The following table summarises the substitution energy and maximum gap near the Fermi level of 15 point defects in crystals that contain sulfur, each calculated with r2SCAN+D3(BJ) as implemented in GPAW 26.7.0.

| crystal | crystal structure | defect | substitution energy (eV) | max. gap near the Fermi level (eV) |
|---|---|---|---|---|
| Mo2TeSeS2 | P3m1 | Sb-doped, cell of 24 atoms | 1.8 | 0.235 |
| Sn2SeS3 | P3m1 | As-doped, cell of 36 atoms | 2.2 | 0.287 |
| Sn3Se4S2 | P3m1 | Bi-doped, cell of 36 atoms | 1.1 | 0.449 |
| HfSnSe3S | P3m1 | Cl-doped, cell of 24 atoms | -0.2 | 0.475 |
| W3MoS8 | Pmm2 | Nb-doped, cell of 24 atoms | -0.8 | 0.507 |
| WS2 | P6_3/mmc | Sn-doped, cell of 24 atoms | 3.8 | 0.520 |
| Sn4Se7S | Pm | P-doped, cell of 24 atoms | 2.1 | 0.526 |
| WMo3Se2S6 | Pmm2 | Bi-doped, cell of 24 atoms | 2.3 | 0.540 |
| WMo3S8 | Pmm2 | Br-doped, cell of 24 atoms | 1.6 | 0.587 |
| WSeS | P-6m2 | Mo-doped, cell of 24 atoms | -0.2 | 0.744 |
| WMoSeS3 | P3m1 | Ta-doped, cell of 24 atoms | -0.8 | 0.756 |
| ZrHfS4 | P-3m1 | Se-doped, cell of 24 atoms | 0.5 | 1.150 |
| PtSn2S6 | C2/m | Br-doped, cell of 27 atoms | 0.6 | 1.250 |
| HfSnS4 | P3m1 | In-doped, cell of 24 atoms | 4.9 | 1.311 |
| BiSI | Pnma | Cl-doped, cell of 24 atoms | -0.5 | 2.079 |

In this table, the maximum gap near the Fermi level and the substitution energy show no clear relation to each other. Each defect is neutral, and its energy is computed for atoms exchanged with the pure elements.